**How crystals that contain boron differ in formation energy and maximum atomic spin moment**

Calculations with PBE+U in VASP give the formation energy and maximum atomic spin moment of 10 crystals that contain boron, collected in the table below. Of all the numbers in the table, only the mean atomic mass is fixed by the formula instead of calculated.

\begin{tabular}{lrrrr}
\hline
crystal & structure & formation energy (eV/atom) & max. spin moment of an atom (μB) & mean atomic mass (u) \\
\hline
Eu2CdB6O12 & R-3 & -2.872 & 6.7 & 32.06 \\
Li6CoB4O10 & P-1 & -2.555 & 2.7 & 14.47 \\
GdGaB4 & Cmmm & -0.258 & 6.9 & 45.04 \\
MnB4O7 & Pmn2\_1 & -2.665 & 4.7 & 17.51 \\
SrVB3O7 & Cmme & -2.966 & 1.9 & 23.58 \\
EuIr12B6 & R-3m & -0.238 & 6.7 & 132.81 \\
MgFeBO4 & Pnma & -2.556 & 4.3 & 22.14 \\
CaVBO4 & Ccc2 & -2.903 & 1.9 & 23.69 \\
GdOsB2 & Pnma & -0.483 & 6.9 & 92.27 \\
Gd3MnB7 & Cmcm & -0.513 & 7.0 & 54.76 \\
\hline
\end{tabular}

By and large, the larger the maximum atomic spin moment, the higher the formation energy. Not every pair fits. With a maximum atomic spin moment of 6.7 μB, Eu2CdB6O12 is ahead of Li6CoB4O10 at 2.7 μB, but its formation energy of -2.872 eV/atom is lower than the -2.555 eV/atom of Li6CoB4O10. Among the 6 crystals that contain oxygen, the mean maximum atomic spin moment is 3.7 μB. For all the others it is 6.9 μB.